### Results for crystals of space group P3m1: elastic constant C33, formation energy and mean nearest-neighbour distance

Each row below is one of 11 crystals of space group P3m1, with its elastic constant C33, formation energy and mean nearest-neighbour distance as calculated by VASP using PBE. The calculations do not tell us which of these crystals can be made, and a few of them have only been studied on paper.

| crystal | C33 (GPa) | formation energy (eV/atom) | mean nearest-neighbour distance (Å) |
|---|---|---|---|
| ScAl3In2N6 | 263.09 | -0.8384 | 1.99 |
| Mg4TeSe2S | 66.36 | -1.1752 | 2.57 |
| Mg3Zn2CdSe6 | 84.84 | -0.9499 | 2.55 |
| Al3GaIn2As6 | 126.66 | -0.3467 | 2.51 |
| Al2SbAs | 120.90 | -0.2812 | 2.54 |
| Ga3As2P | 139.82 | -0.3491 | 2.43 |
| MgHgTeSe | 59.99 | -0.6203 | 2.72 |
| MgZn2O3 | 215.45 | -1.8485 | 2.00 |
| AlGa2Sb3 | 93.45 | -0.1605 | 2.69 |
| Zn3CdSe2S2 | 114.12 | -0.6810 | 2.44 |
| Pb2SbBr | 23.28 | -0.3611 | 3.13 |

Of all entries, Pb2SbBr has the lowest elastic constant C33 and ScAl3In2N6 the highest, at 23.28 GPa and 263.09 GPa respectively. There is a general trend in the table for the mean nearest-neighbour distance to be smaller where the elastic constant C33 is higher. An example that goes the other way: the elastic constant C33 of Al3GaIn2As6 (126.66 GPa) is higher than that of Zn3CdSe2S2 (114.12 GPa), and still Al3GaIn2As6 has a larger mean nearest-neighbour distance, 2.51 Å compared with 2.44 Å.